Mean nearest-neighbour distance, Poisson's ratio and shear modulus of crystals of space group I4/mmm

I calculated the mean nearest-neighbour distance, Poisson's ratio and shear modulus of 8 crystals of space group I4/mmm with rigid-ion Morse, using LAMMPS 22 Jul 2025, and the values are collected in the table below.

| crystal | mean nearest-neighbour distance (Å) | Poisson's ratio | shear modulus (GPa) |
|---|---|---|---|
| Mg4ZnO5 | 2.10 | 0.2505 | 102.95 |
| Ba4ZrTiSn2O12 | 2.20 | 0.2607 | 91.86 |
| Ba3Zr2O7 | 2.27 | 0.2824 | 66.70 |
| Ba3Sn2O7 | 2.24 | 0.2862 | 58.53 |
| Ba2ZrO4 | 2.27 | 0.2883 | 54.81 |
| Ba2SrCaSn4O12 | 2.20 | 0.3094 | 67.73 |
| Sr2SiO4 | 2.06 | 0.3196 | 54.21 |
| Sr3Al2O6 | 2.03 | 0.3642 | 35.81 |

I get the highest Poisson's ratio for Sr3Al2O6 (0.3642) and the lowest Poisson's ratio for Mg4ZnO5 (0.2505). I see a general trend: a higher shear modulus usually comes with a lower Poisson's ratio. One case that goes against this is Ba2SrCaSn4O12 and Ba3Sn2O7: Ba2SrCaSn4O12 has the higher shear modulus of the two (67.73 GPa against 58.53 GPa), yet its Poisson's ratio of 0.3094 is higher than the 0.2862 of Ba3Sn2O7. The 3 crystals that contain strontium have a mean Poisson's ratio of 0.3311. For the others it is 0.2736.